## Crystals of two elements: effective electron mass and minimum direct gap

This table contains effective electron mass and minimum direct gap of 6 crystals of two elements. The values come from GLLB-SC calculations run in GPAW. All structures were first relaxed with HSE06+D3 and then used as input. The mean atomic mass follows directly from the composition and is not a calculation result.

```
crystal  structure  electron mass (mₑ)  minimum direct gap (eV)  mean atomic mass (u)
HfSe2    CdI2 type                 0.5                      2.2                112.14
GaSe         P-6m2                 0.2                      1.8                 74.35
SnO           Cmce                 0.3                      3.0                 67.35
Se2C        rutile                 1.4                      3.7                 56.65
CO2         rutile                 0.8                     11.6                 14.67
CO2       P4_2/mnm                 0.8                     11.6                 14.67
```

Of all entries, Se2C shows the largest effective electron mass (1.4 mₑ) and GaSe the smallest (0.2 mₑ). The data show a tendency for minimum direct gap to increase with effective electron mass: entries with a larger effective electron mass mostly have a larger minimum direct gap.

The tendency does not hold for Se2C compared with CO2 (rutile). With effective electron mass values of 1.4 mₑ and 0.8 mₑ, their minimum direct gaps are 3.7 eV and 11.6 eV, so the minimum direct gap of Se2C is smaller. The mean effective electron mass is 1.0 mₑ among the 3 crystals that contain carbon and 0.3 mₑ among the rest.